This table lists 15 crystals that contain bromine with their Poisson's ratio, minimum optical phonon frequency and elastic constant C11. All values were calculated with SevenNet-l3i5 in SevenNet 0.13.0.

| crystal | structure | Poisson's ratio | min. optical phonon at Γ (cm⁻¹) | C11 (GPa) |
|---|---|---|---|---|
| Cs4NbGaBr12 | R-3m | 0.3051 | 14.21 | 13 |
| Cs4NbAlBr12 | R-3m | 0.3129 | 14.08 | 13 |
| Cs2TiI3Br3 | R3m | 0.3223 | 19.32 | 11 |
| HfTiBr6 | Fm-3m | 0.2910 | −28.80 | 82 |
| Cs2CuPBr6 | P4/mmm | 0.2470 | −238.39 | 55 |
| Cs2HfI3Br3 | R3m | 0.3105 | 15.11 | 12 |
| ZnHgAsBr | P3m1 | 0.2913 | 29.76 | 48 |
| Cu2BrN | P-4m2 | 0.4566 | 62.96 | 103 |
| KBrO4 | I4_1/a | 0.2857 | 64.27 | 30 |
| K5Br4Cl | I4/mmm | 0.2765 | 25.64 | 23 |
| Ti2PBr | P-6m2 | 0.1103 | 170.88 | 140 |
| Cs4NbTlBr12 | R-3m | 0.3085 | 16.76 | 11 |
| MoTeBr | F-43m | 0.3425 | 11.55 | 67 |
| CoHgAsBr | P3m1 | 0.3777 | 12.16 | 39 |
| Li5Br4Cl | I4/mmm | 0.2623 | −44.11 | 51 |

In this table, elastic constant C11 and Poisson's ratio show no clear relation. A mean Poisson's ratio of 0.2412 is found for the 3 crystals that contain titanium, and one of 0.3147 for all others. Imaginary phonon frequencies are listed as negative numbers in this table. Any such entry shows that the structure is unstable as given. Some of these crystals exist only on paper. The calculations do not tell whether all of them can be made.